## Point defects in crystals that contain tungsten, calculated outward shift of the neighbours, maximum shift of a host atom and defect formation energy

The outward shift of the neighbours, maximum shift of a host atom and defect formation energy of 8 point defects in crystals that contain tungsten were calculated with PET-OMAD-S, using UPET, and are given in the table.

| crystal | crystal structure | defect | mean outward shift of neighbours (Å) | max. shift of a host atom (Å) | defect formation energy (eV) |
|---|---|---|---|---|---|
| HfWCN | P3m1 | N vacancy, cell of 35 atoms | 0.010 | 0.017 | 3.661 |
| WP | Pnma | P vacancy, cell of 31 atoms | -0.032 | 0.076 | 3.340 |
| WMoAs2P2 | Cm | Mo vacancy, cell of 35 atoms | -0.047 | 0.122 | 2.472 |
| WSiGe | I4mm | Ge vacancy, cell of 26 atoms | -0.014 | 0.196 | 1.780 |
| NbW4 | I4/mmm | Nb-on-W antisite (next to 4 Nb and 4 W), cell of 25 atoms | 0.014 | 0.014 | 0.131 |
| WMo3N4 | P-6m2 | Mo vacancy (site 2 of 2), cell of 31 atoms | 0.004 | 0.109 | -0.115 |
| Nb2CrWN2 | P4mm | Nb-on-W antisite, cell of 24 atoms | 0.015 | 0.028 | -0.230 |
| TaWMoN3 | P3m1 | Mo-on-W antisite, cell of 24 atoms | 0.020 | 0.022 | -0.409 |

A larger maximum shift of a host atom generally goes with a smaller outward shift of the neighbours here, though not in every case. One exception: the maximum shift of a host atom of the Nb-on-W antisite in Nb2CrWN2 is larger than that of the N vacancy in HfWCN, 0.028 Å against 0.017 Å, yet its outward shift of the neighbours, 0.015 Å, is larger than 0.010 Å.

The 4 crystals that contain nitrogen have a mean outward shift of the neighbours of 0.012 Å, the rest -0.020 Å. The outward shift of the neighbours of the Mo-on-W antisite in TaWMoN3, 0.020 Å, is the largest in the table. That of the Mo vacancy in WMoAs2P2, -0.047 Å, is the smallest.